I calculated the maximum atomic spin moment and maximum gap near the Fermi level of 6 point defects in crystals that contain magnesium with optB86b-vdW, using VASP, and the table lists the results. Before these calculations I relaxed the crystal structures with a different method, r2SCAN.

```
crystal    crystal structure                                      defect  max. spin moment of an atom (μB)  max. gap near the Fermi level (eV)
La2MgGeO6                R-3                  In-doped, cell of 40 atoms                              0.06                               4.302
Mg2HfGeO6                 R3                  Al-doped, cell of 40 atoms                              0.12                               4.130
Mg2SiO4                P-3m1                                      25% In                              0.21                               3.752
MgS                     P3m1  Mg vacancy (site 3 of 8), cell of 63 atoms                              0.35                               2.672
MgCN2               P6_3/mmc                  Au-doped, cell of 72 atoms                              0.38                               1.948
MgGeP2                 I-42d                  Bi-doped, cell of 40 atoms                              0.20                               0.559
```

On the whole, the maximum gap near the Fermi level is smaller where the maximum atomic spin moment is larger. The maximum gap near the Fermi level of the Mg vacancy in MgS is larger than that of Bi-doped MgGeP2 (2.672 eV against 0.559 eV), even though the Mg vacancy in MgS has the larger maximum atomic spin moment (0.35 μB against 0.20 μB). I compared the 3 crystals that contain germanium with the remainder. Their mean maximum atomic spin moment is 0.13 μB, that of the others 0.31 μB.